## Crystals of space group Pmmm, calculated Young's modulus, density of states near the Fermi level and minimum optical phonon frequency

Young's modulus, density of states near the Fermi level and minimum optical phonon frequency were calculated for 8 crystals of space group Pmmm with PBE in VASP and are collected below.

| crystal | Young's modulus (GPa) | DOS within 0.2 eV of the Fermi level (states/eV per atom) | min. optical phonon at Γ (cm⁻¹) |
|---|---|---|---|
| NbAlB4 | 360 | 0.22 | 174.6 |
| VAlB4 | 413 | 0.32 | 225.2 |
| TaAlB4 | 350 | 0.21 | 161.0 |
| AgIrRu2 | 289 | 1.18 | 107.9 |
| Co2PdPt | 245 | 1.21 | 87.7 |
| FeNi2Pt | 202 | 1.07 | 113.8 |
| Ta2SiGe | 197 | 0.43 | -91.2 |
| Fe2CoCu | 133 | 0.89 | 130.1 |

Crystals with a higher minimum optical phonon frequency mostly have a higher Young's modulus as well. Counterexample: minimum optical phonon frequency of Fe2CoCu is higher than that of Co2PdPt (130.1 cm⁻¹, 87.7 cm⁻¹), yet the Young's modulus of Fe2CoCu is lower (133 GPa, 245 GPa). Group series VAlB4 413 GPa, NbAlB4 360 GPa, TaAlB4 350 GPa: Young's modulus goes down at each step.

In the table below, a negative phonon frequency stands for an imaginary one. Where such a value appears, the structure is not stable as given.